Calculated volume per atom and formation energy for crystals of space group Cmmm that contain sulfur

I calculated the volume per atom and formation energy of 9 crystals of space group Cmmm that contain sulfur with PBE. The program used was Quantum ESPRESSO. The results are collected in the table.

```
crystal	volume per atom (Å³)	formation energy (eV/atom)
TiSO	14.448	-2.0069
BaS2	30.823	-1.3988
Mg5ZnS6	17.657	-1.2828
ZrTi3S8	20.709	-1.2445
ZrSiS4	20.242	-0.8580
Ta2S5	24.714	-0.6442
RuSO	13.807	-0.5127
IrSO	13.996	-0.3804
RuPbS4	22.694	0.0433
```

I could not find a clear trend between the formation energy and the volume per atom in this table. The formation energy ranges from −2.0069 eV/atom for TiSO to 0.0433 eV/atom for RuPbS4.